# Crystals of space group C2/m: effective hole mass and band gap

I ran PBE calculations in VASP 6.6.1 for 7 crystals of space group C2/m. The table gives their effective hole mass and band gap. Mean atomic mass needs no calculation here. The formula alone gives it.

| crystal | hole mass (mₑ) | band gap (eV) | mean atomic mass (u) |
|---|---|---|---|
| MgZnSiO4 | 3.150 | 3.12 | 26.0 |
| Y2Sc2InN5 | 0.520 | 0.75 | 45.3 |
| Mg9Zn2CdO12 | 1.076 | 2.76 | 27.2 |
| Mg4ZnSe5 | 0.528 | 1.01 | 55.7 |
| Mg6ZnCdO8 | 1.071 | 2.57 | 28.2 |
| LaLuTl2S4 | 0.410 | 1.75 | 106.4 |
| Rb2MoO4 | 4.149 | 4.35 | 47.3 |

The largest effective hole mass belongs to Rb2MoO4, with 4.149 mₑ. The smallest belongs to LaLuTl2S4, with 0.410 mₑ. Crystals with a larger band gap mostly have a larger effective hole mass as well. It is a tendency, not a strict rule.

Against this, LaLuTl2S4 has a larger band gap than Y2Sc2InN5 (1.75 eV against 0.75 eV). Its effective hole mass, 0.410 mₑ, is smaller than that of Y2Sc2InN5, 0.520 mₑ. For the 4 crystals that contain oxygen, I get a mean effective hole mass of 2.361 mₑ. The remaining ones give 0.486 mₑ.